**Formation energy and minimum direct gap for crystals of space group P4/nmm: calculated values**

The table below gives the formation energy and minimum direct gap of 8 crystals of space group P4/nmm, as calculated with PBEsol in SIESTA 5.4.2. The column with the mean atomic mass is given by the formula alone and is not a calculated result.

| crystal | formation energy (eV/atom) | minimum direct gap (eV) | mean atomic mass (u) |
|---|---|---|---|
| KCuTe | −0.4981 | 0.9 | 76.7 |
| BaCdAsF | −2.0008 | 1.0 | 85.9 |
| NaZnP | −0.4481 | 1.1 | 39.8 |
| SrAgTeF | −2.0287 | 1.5 | 85.5 |
| CaAgTeF | −1.9409 | 1.5 | 73.6 |
| BaAgTeF | −2.0696 | 1.7 | 97.9 |
| KLiTe | −1.1328 | 2.5 | 57.9 |
| BaHCl | −1.8225 | 3.4 | 57.9 |

A tendency can be seen for the mean atomic mass to be lower where the formation energy is higher. Against this tendency, KCuTe has a higher formation energy than BaHCl (−0.4981 eV/atom against −1.8225 eV/atom) and still a higher mean atomic mass (76.7 u against 57.9 u). For the 4 crystals that contain fluorine, the mean formation energy is −2.0100 eV/atom. For the remaining ones, it is −0.9754 eV/atom.

It should be kept in mind that these calculations do not establish whether every crystal listed can be made. Some are known only on paper.